# Band gaps of crystals that contain oxygen

For 10 crystals that contain oxygen, the band gaps were calculated with HSE06 using the unnamed code, and the results are collected in the table below. Note on method: the structures were relaxed with PBE ahead of, and independently of, the calculations reported here. The mean atomic mass is not a calculated result but follows directly from the chemical formula.

| crystal | mean atomic mass (u) | band gap (eV) |
|---|---|---|
| TiCo2SnO6 (R3) | 38 | 3.11 |
| K2TaNbO6 (P4/mmm) | 45 | 2.81 |
| ZrHfO4 (Pmmn) | 56 | 5.83 |
| BaTiO3 (P6_3/mmc) | 47 | 3.26 |
| BaMgSeO (Pm) | 64 | 2.85 |
| HfSnO4 (Cmmm) | 60 | 3.83 |
| CsScMo2O8 (P-3m1) | 41 | 5.11 |
| HfTiAlCuO6 (R3) | 41 | 2.40 |
| WMoO6 (P4mm) | 47 | 1.20 |
| Ba2VAsO6 (P4/mmm) | 50 | 0.00 |

The mean atomic mass and the band gap do not appear to be related in any consistent way here.